## Computed values of surface energy, minimum direct gap and electron affinity for films that contain magnesium

Listed in the table are the surface energy, minimum direct gap and electron affinity of 10 films that contain magnesium, computed with PBE using the Quantum ESPRESSO code.

```
crystal             crystal structure    film  surface energy (J/m²)  minimum direct gap (eV)  electron affinity (eV)
MgSnAs2(11-20)                    R3m   8.7 Å                   0.46                      0.6                   4.513
MgGeP2(110)                     I-42d   6.2 Å                   0.71                      0.6                   4.681
MgSnPb4S6(110)                   P2/m  10.8 Å                   0.33                      0.7                   3.943
MgHfN2(110)                     I-42d   8.6 Å                   1.74                      1.3                   2.694
BaMg2P2(11-20)                  P-3m1   8.8 Å                   0.72                      1.5                   2.542
MgSb2O6(100)                 P4_2/mnm   9.5 Å                   1.07                      1.6                   6.579
Mg2BeCd2Te5(11-20)                R3m   9.0 Å                   0.19                      1.9                   3.597
La2MgTiO6(010)                 P2_1/c   8.5 Å                   1.00                      3.1                   2.692
MgBeO2(11-20)                    P3m1   7.6 Å                   0.56                      3.4                   1.926
MgF2(001)                      rutile   7.7 Å                   0.97                      5.9                   1.899
```

The minimum direct gap runs against the electron affinity here. In most pairs of crystals, the one with the larger electron affinity has the smaller minimum direct gap. One exception is worth pointing out: MgSb2O6(100) has a larger electron affinity than MgSnPb4S6(110) (6.579 eV against 3.943 eV), but its minimum direct gap is larger, 1.6 eV compared with 0.7 eV. In electron affinity, MgBeO2(11-20) and MgF2(001) hardly differ (1.926 eV and 1.899 eV). In minimum direct gap, on the other hand, they are clearly different (3.4 eV and 5.9 eV).